Films that contain arsenic: ionisation energy and minimum direct gap

The table below lists the calculated ionisation energy and minimum direct gap of 9 films that contain arsenic. All values were obtained with r2SCAN in VASP 6.6.1.

\begin{tabular}{lrrrr}
\hline
crystal & crystal structure & film & ionisation energy (eV) & minimum direct gap (eV) \\
\hline
Ga4SbAsP2(11-20) & R3m & 8.1 Å & 5.2 & 1.63 \\
Al4GaSb2As3(11-20) & R3m & 8.3 Å & 5.3 & 1.52 \\
Al3As2P(100) & I-4m2 & 10.0 Å & 5.7 & 1.45 \\
In5Sb2AsP2(11-20) & R3m & 8.7 Å & 5.1 & 1.17 \\
Al2GaAs2P(010) & Imm2 & 5.9 Å & 5.6 & 0.94 \\
In2SbAs(11-20) & R3m & 6.7 Å & 5.0 & 0.79 \\
AlTlAsP(11-20) & P3m1 & 12.3 Å & 5.0 & 0.79 \\
TaAsO(010) & P2\_1/c & 5.6 Å & 4.9 & 0.62 \\
PdAsSe(110) & P2\_13 & 4.3 Å & 5.1 & 0.28 \\
\hline
\end{tabular}

A higher ionisation energy usually goes along with a larger minimum direct gap, although the pattern is not strict. One departure from the rule concerns Al3As2P(100) and Ga4SbAsP2(11-20). Although Al3As2P(100) has the higher ionisation energy (5.7 eV, compared with 5.2 eV), its minimum direct gap of 1.45 eV is smaller than the 1.63 eV of Ga4SbAsP2(11-20). The minimum direct gap ranges from 0.28 eV for PdAsSe(110) to 1.63 eV for Ga4SbAsP2(11-20). A mean minimum direct gap of 1.36 eV is found for the 3 entries that contain gallium, compared with 0.85 eV for the rest.